## Results for point defects in crystals that contain oxygen: maximum atomic spin moment and maximum gap near the Fermi level

Calculations with vdW-DF2 in SIESTA yield the maximum atomic spin moment and maximum gap near the Fermi level of the 9 point defects in crystals that contain oxygen in the table. The crystal structures had been relaxed beforehand with PBEsol.

```
crystal	crystal structure	defect	max. spin moment of an atom (μB)	max. gap near the Fermi level (eV)
Ca6PtO8	Fm-3m	O vacancy (6-fold site), cell of 29 atoms	0.00	1.655
ScGa2InO6	R3	Hg-doped, cell of 40 atoms	0.13	2.264
Si2GeO6	C2	Ga-doped, cell of 36 atoms	0.19	4.252
Sc2SnPbO6	R3	Ti-doped, cell of 30 atoms	0.34	0.912
ZrO2	P4_2/nmc	P-doped, cell of 24 atoms	0.44	0.949
Mg2SiGeO6	R3	Ge vacancy, cell of 39 atoms	0.58	3.689
MgGa2O4	Imma	Ga vacancy (4-fold site), cell of 27 atoms	0.64	1.894
LaTa3O9	C2/m	N-doped, cell of 26 atoms	0.72	1.563
BaZrO3	cubic perovskite	8.33% N	0.72	2.378
```

Across these crystals, the maximum gap near the Fermi level gives no clear indication of the maximum atomic spin moment.